## Distance to the site's neighbours, density of states near the Fermi level and change in volume per atom for point defects in crystals that contain zirconium

The following values are calculated, not measured: distance to the site's neighbours, density of states near the Fermi level and change in volume per atom for 7 point defects in crystals that contain zirconium, obtained with LDA in the unnamed code.

```
crystal     crystal structure                                                             defect  mean distance to neighbours (Å)  DOS within 0.4 eV of the Fermi level (states/eV per atom)  change in volume (%)
ZrHfAs3Se                Cmm2  Si-doped, +3% biaxial strain in the (110) plane, cell of 24 atoms                            2.830                                                      0.257                 -0.22
Zr3HfTiN5                 R3m                                                              20% C                            2.257                                                      0.309                  1.59
Zr5Si2C3                 R-3m                                         As-doped, cell of 30 atoms                            2.800                                                      0.335                  0.06
ZrHf2Ti2N5                R3m                                         Sn-doped, cell of 40 atoms                            2.251                                                      0.348                  0.83
Zr2NbMoN4                Pmm2                                         Ta-doped, cell of 32 atoms                            2.207                                                      0.384                 -0.02
Zr3Hf3C2N2                 Pm                                         Se-doped, cell of 30 atoms                            2.493                                                      0.498                  3.81
ZrHfC                  Pmn2_1                                         Mo-doped, cell of 24 atoms                            2.136                                                      0.609                 -1.74
```

On the whole, the density of states near the Fermi level runs against the distance to the site's neighbours: where the distance to the site's neighbours is larger, the density of states near the Fermi level is usually lower. Compare Se-doped Zr3Hf3C2N2 with Sn-doped ZrHf2Ti2N5. The distance to the site's neighbours is 2.493 Å for Se-doped Zr3Hf3C2N2 and 2.251 Å for Sn-doped ZrHf2Ti2N5, so it is larger for Se-doped Zr3Hf3C2N2, yet the density of states near the Fermi level of Se-doped Zr3Hf3C2N2, 0.498 states/eV per atom, is higher than the 0.348 states/eV per atom of Sn-doped ZrHf2Ti2N5. The largest distance to the site's neighbours in the table belongs to Si-doped ZrHfAs3Se (2.830 Å), and the smallest to Mo-doped ZrHfC (2.136 Å).